### Table of maximum atomic spin moment and density of states near the Fermi level for crystals that contain zirconium

Listed here are 9 crystals that contain zirconium with their maximum atomic spin moment and density of states near the Fermi level. The values come from calculations with WC, run in SIESTA. All structures were first relaxed with PBE.

| crystal | max. spin moment of an atom (μB) | DOS within 0.2 eV of the Fermi level (states/eV per atom) |
|---|---|---|
| ZrNi5 (F-43m) | 0.228 | 1.198 |
| ZrCo6Mo (Pmm2) | 0.737 | 1.177 |
| ZrHfCo6B (P4mm) | 0.648 | 0.768 |
| ZrTaCoSi2 (I-4m2) | 1.121 | 0.696 |
| ZrTiNbO6 (P3m1) | 0.464 | 0.459 |
| ZrNbCrN3 (I4mm) | 2.656 | 0.362 |
| ZrHfCrN3 (I4mm) | 2.822 | 0.307 |
| ZrRuPb2O6 (C2/m) | 1.325 | 0.297 |
| Sr2ZrRuO6 (C2/m) | 1.322 | 0.270 |

Crystals with a higher density of states near the Fermi level tend to have a smaller maximum atomic spin moment. Against the trend, ZrCo6Mo combines a higher density of states near the Fermi level than ZrTiNbO6 (1.177 states/eV per atom versus 0.459 states/eV per atom) with a larger maximum atomic spin moment (0.737 μB versus 0.464 μB). In this set the maximum atomic spin moment is largest for ZrHfCrN3 (2.822 μB) and smallest for ZrNi5 (0.228 μB). Calculations of this kind do not show whether all of these crystals can be made, and some exist only on paper.